Calculations with optB88-vdW in SIESTA give the density of states near the Fermi level and net spin moment per atom of the 8 films with (110) faces listed here. All structures used here had previously been relaxed with PBEsol.

\begin{tabular}{lrrrr}
\hline
crystal & crystal structure & film & DOS within 0.2 eV of the Fermi level (states/eV per atom) & net moment per atom (μB) \\
\hline
MnFeNiPd(110) & P4mm & 5.7 Å & 0.792 & 2.0 \\
Fe2NiPt(110) & Pmmm & 6.3 Å & 0.831 & 1.7 \\
FeNiPt2(110) & Pmmm & 6.5 Å & 1.072 & 1.1 \\
CoPd(110) & Pmmm & 6.4 Å & 1.118 & 1.1 \\
CrCo2Si(110) & Heusler & 7.9 Å & 1.013 & 0.6 \\
CoNi2Cu2(110) & I4/mmm & 7.0 Å & 0.945 & 0.6 \\
TiVGe4(110) & F222 & 8.5 Å & 0.603 & 0.2 \\
CdCoIrSi(110) & P4mm & 6.0 Å & 0.868 & 0.1 \\
\hline
\end{tabular}

The net spin moment per atom ranges from 0.1 μB for CdCoIrSi(110) to 2.0 μB for MnFeNiPd(110). The net spin moment per atom does not follow the density of states near the Fermi level in any clear way for these crystals. A mean net spin moment per atom of 1.6 μB is found for the 3 crystals that contain iron, against 0.5 μB for all other entries.